### Point defects in crystals that contain tin: maximum shift of a host atom and density of states near the Fermi level

Calculated maximum shift of a host atom and density of states near the Fermi level are given for 14 point defects in crystals that contain tin, using r2SCAN as implemented in VASP 6.6.1.

\begin{tabular}{lrrrr}
\hline
crystal & crystal structure & defect & max. shift of a host atom (Å) & DOS within 0.4 eV of the Fermi level (states/eV per atom) \\
\hline
Zr6AlSn & Pm-3 & Zr-on-Sn antisite, cell of 32 atoms & 0.06 & 1.09 \\
Al3Ni4Sn & Im-3m & Sn vacancy, cell of 31 atoms & 0.07 & 0.45 \\
SnSb & rock salt & H interstitial, cell of 33 atoms & 0.30 & 0.41 \\
Mg2Sn & P-62m & Mg vacancy (next to 6 Mg and 6 Sn), cell of 35 atoms & 0.12 & 0.41 \\
Hf2SnC & P6\_3/mmc & Hf vacancy, cell of 31 atoms & 0.11 & 0.29 \\
LiCdPtSn & F-43m & Pt vacancy, cell of 31 atoms & 0.15 & 0.25 \\
Ge5Sn & P3m1 & Ge vacancy (site 5 of 5), cell of 23 atoms & 0.29 & 0.21 \\
Si3Sn & C2/m & Sn interstitial, cell of 33 atoms & 1.48 & 0.18 \\
Si4Ge2SnC3 & P3m1 & Ge vacancy (4-fold site), cell of 29 atoms & 0.45 & 0.14 \\
GeSn & P3m1 & Sn-on-Ge antisite (site 1 of 3), cell of 24 atoms & 0.18 & 0.12 \\
Si5Ge2SnC4 & Cm & Si interstitial, cell of 25 atoms & 1.13 & 0.11 \\
Sn & diamond & Sn interstitial, cell of 33 atoms & 1.79 & 0.10 \\
Si2GeSn & P3m1 & Sn-on-Ge antisite, cell of 36 atoms & 0.15 & 0.05 \\
Si4GeSn2C5 & P3m1 & Si vacancy (site 1 of 4), cell of 35 atoms & 0.38 & 0.04 \\
\hline
\end{tabular}

A higher density of states near the Fermi level mostly goes with a smaller maximum shift of a host atom, though not in every case. Compared with the Sn-on-Ge antisite in Si2GeSn, the Sn interstitial in Si3Sn has a higher density of states near the Fermi level (0.18 states/eV per atom versus 0.05 states/eV per atom) and yet a larger maximum shift of a host atom (1.48 Å versus 0.15 Å). Among all entries, the Sn interstitial in Sn has the largest maximum shift of a host atom at 1.79 Å, while the Zr-on-Sn antisite in Zr6AlSn has the smallest at 0.06 Å.